Films with (111) faces and their work function and density of states near the Fermi level

The table lists the work function and density of states near the Fermi level of 14 films with (111) faces. All values were calculated with PBE in VASP.

| crystal | crystal structure | film | work function (eV) | DOS within 0.2 eV of the Fermi level (states/eV per atom) |
|---|---|---|---|---|
| Lu5H8Br2(111) | – | 14 Å, Br at the surface | 3.715 | 0.1 |
| CeSn3(111) | Cu3Au type | 10.9 Å | 3.766 | 1.8 |
| LaBi3(111) | Cu3Au type | 11.6 Å | 3.844 | 0.6 |
| Ti3Sn(111) | Cu3Au type | 9.6 Å | 4.307 | 1.5 |
| W(111) | bcc | 7.3 Å | 4.311 | 0.9 |
| Mn3Ga2Fe3(111) | – | 8 Å, Mn at the surface | 4.395 | 1.0 |
| Ag(111) | fcc | 9.6 Å | 4.421 | 0.3 |
| NiSi2(111) | fluorite | 9.4 Å | 4.527 | 0.4 |
| Ir4Ru2P3(111) | – | 10 Å, Ru at the surface | 4.598 | 0.8 |
| ZrIr3(111) | Cu3Au type | 13.8 Å | 4.675 | 1.0 |
| NbRu3(111) | Cu3Au type | 4.5 Å | 4.685 | 1.3 |
| NbIr3(111) | Cu3Au type | 9.1 Å | 5.200 | 0.8 |
| Ir2Ru3(111) | – | 11 Å, Ir at the surface | 5.297 | 1.1 |
| Pt2Rh3(111) | – | 11 Å, Pt at the surface | 5.543 | 1.3 |

The density of states near the Fermi level is highest for CeSn3(111), 1.8 states/eV per atom, and lowest for Lu5H8Br2(111), 0.1 states/eV per atom. The density of states near the Fermi level does not predict the work function here. No clear tendency is visible.